# Calculated lattice parameter a and density of crystals of space group P6_222

We computed the lattice parameter a and density of 6 crystals of space group P6_222 with optB88-vdW in VASP 6.6.1. The values are listed below.

```
crystal  a (Å)  density (g/cm³)
MoPb2    5.551             12.5
NbGe2    5.018              8.0
NbSi2    4.847              5.5
TaSi2    4.832              8.8
MoSi2    4.637              6.1
WSi2     4.635              9.7
```

The largest lattice parameter a in the table belongs to MoPb2, with 5.551 Å, and the smallest lattice parameter a to WSi2, with 4.635 Å. We find no clear connection between the lattice parameter a and the density for these crystals.